# Lead vacancies in crystals that contain sulfur compared by defect formation energy and outward shift of the neighbours

We report here the defect formation energy and outward shift of the neighbours of 15 lead vacancies in crystals that contain sulfur. Each value comes from a PET-OMat-S calculation run in UPET 0.3.1.

| crystal | crystal structure | defect | defect formation energy (eV) | mean outward shift of neighbours (Å) |
|---|---|---|---|---|
| SnPb2SeS2 | P3m1 | Pb vacancy (next to 6 S), +1% biaxial strain in the (0001) plane, cell of 23 atoms | 1.210 | 0.25 |
| Sn2Pb3Se2S3 | R3m | Pb vacancy (site 2 of 3), cell of 29 atoms | 1.225 | 0.18 |
| Ni3Pb2S2 | R-3m | Pb vacancy (8-fold site), cell of 27 atoms | 1.247 | 0.04 |
| SnPb6Se6S | R3m | Pb vacancy (site 4 of 6), cell of 41 atoms | 1.279 | 0.10 |
| Mg3Pb4Se4S3 | R3m | Pb vacancy (site 1 of 4), cell of 41 atoms | 1.478 | 0.05 |
| SnPb4S5 | Immm | Pb vacancy (site 2 of 2), cell of 29 atoms | 1.483 | 0.10 |
| Pb5TeS4 | I4/m | Pb vacancy (next to 4 S and 2 Te), cell of 29 atoms | 1.492 | 0.06 |
| Pb7TeSe5S | R3m | Pb vacancy (site 5 of 7), cell of 41 atoms | 1.494 | 0.10 |
| Pb4TeS3 | Amm2 | Pb vacancy (site 1 of 3), cell of 31 atoms | 1.683 | 0.03 |
| Pb4Te2SeS | Pmm2 | Pb vacancy (site 3 of 4), cell of 31 atoms | 1.764 | -0.02 |
| Pb2SeS | R-3m | Pb vacancy, cell of 27 atoms | 1.855 | 0.14 |
| Pb5SeS4 | C2/m | Pb vacancy (next to 5 S and 1 Se), cell of 29 atoms | 1.865 | 0.16 |
| Pb7Se2S5 | C2/m | Pb vacancy (site 2 of 4), cell of 27 atoms | 1.900 | 0.16 |
| PbS | I4/mmm | Pb vacancy, +2.25% biaxial strain in the (001) plane, cell of 31 atoms | 2.263 | 0.12 |
| Li2GePbS4 | I-42m | Pb vacancy, cell of 31 atoms | 3.464 | 0.10 |

The largest outward shift of the neighbours in the table belongs to the Pb vacancy in SnPb2SeS2, at 0.25 Å, and the smallest to the Pb vacancy in Pb4Te2SeS, at -0.02 Å. The outward shift of the neighbours does not follow the defect formation energy in any evident way for this set of crystals. The 4 crystals that contain tellurium have a mean outward shift of the neighbours of 0.04 Å, the others one of 0.13 Å. The defects are neutral, and their energies refer to atoms exchanged with the pure elements.